Calculated values of Fermi velocity and density of states near the Fermi level are reported here for 11 crystals of space group Cmmm. They were obtained with SIESTA at the LDA level. Structural relaxation had been carried out with PBEsol before the present calculations. We note that the mean atomic mass follows from the composition and was not computed.

```
crystal  mean atomic mass (u)  mean Fermi velocity (×10⁵ m/s)  DOS within 0.2 eV of the Fermi level (states/eV per atom)
Ni3Pd                      71                           2.387                                                       1.68
Ni2PdPt                   105                           2.525                                                       1.66
HfTa3                     180                           3.842                                                       1.47
MnMo                       75                           4.048                                                       1.08
Fe3Pd                      68                           2.409                                                       1.07
MnNi2Pt                    92                           2.947                                                       1.00
Fe2CoPt                    91                           2.934                                                       0.98
Fe2NiPt                    91                           4.169                                                       0.65
TiNbGe2                    72                           4.081                                                       0.54
TiSi                       38                           4.409                                                       0.54
NbWMo2                    117                           7.268                                                       0.45
```

There is a general tendency for the Fermi velocity to decrease as the density of states near the Fermi level increases. MnMo and Fe2CoPt depart from this trend: MnMo has the higher density of states near the Fermi level (1.08 states/eV per atom against 0.98 states/eV per atom), yet its Fermi velocity is higher (4.048 ×10⁵ m/s against 2.934 ×10⁵ m/s). A comparison of HfTa3 with Fe3Pd gives a further counter-example. Despite its higher density of states near the Fermi level (1.47 states/eV per atom, against 1.07 states/eV per atom for Fe3Pd), HfTa3 shows a Fermi velocity of 3.842 ×10⁵ m/s, which is higher than the value of 2.409 ×10⁵ m/s obtained for Fe3Pd.